This table gives the effective electron mass, longitudinal speed of sound and transverse speed of sound of 12 crystals that contain hafnium. The figures were calculated, using PBEsol within GPAW.

| crystal | electron mass (mₑ) | longitudinal speed of sound (km/s) | transverse speed of sound (km/s) |
|---|---|---|---|
| HfCoBi (half-Heusler) | 1.456 | 4.28 | 2.39 |
| HfTiSe2S2 (C2) | 1.288 | 2.28 | 1.30 |
| Zr3HfPt4Ge4 (P-43m) | 1.060 | 4.74 | 2.44 |
| HfO2 (fluorite) | 0.812 | 6.28 | 3.30 |
| HfSnS4 (I-4) | 0.611 | 2.20 | 1.27 |
| Ba2ZrHfO6 (P4/mmm) | 0.474 | 6.47 | 3.77 |
| HfGeO4 (P-42_1m) | 0.406 | 6.92 | 3.80 |
| Mg2HfSnO6 (R3) | 0.396 | 6.71 | 3.78 |
| Zr2HfPb3O9 (P3m1) | 0.351 | 4.94 | 2.59 |
| Hf2GeSnO8 (Cmmm) | 0.337 | 6.70 | 3.63 |
| HfGeO4 (Cmmm) | 0.332 | 7.00 | 3.82 |
| MgHfZnSnO6 (R3) | 0.327 | 6.39 | 3.45 |

The effective electron mass and the longitudinal speed of sound tend to move in opposite directions: a larger effective electron mass mostly goes with a lower longitudinal speed of sound. One case running against this is HfGeO4 (P-42_1m), whose effective electron mass (0.406 mₑ) exceeds that of MgHfZnSnO6 (0.327 mₑ) while its longitudinal speed of sound (6.92 km/s) is higher than that of MgHfZnSnO6 (6.39 km/s). Another counter-example is given by Ba2ZrHfO6 and Zr2HfPb3O9. Although Ba2ZrHfO6 has a larger effective electron mass (0.474 mₑ, against 0.351 mₑ for Zr2HfPb3O9), its longitudinal speed of sound of 6.47 km/s is higher than the 4.94 km/s found for Zr2HfPb3O9. The mean effective electron mass is 0.429 mₑ among the 8 crystals that contain oxygen and 1.104 mₑ among those that do not.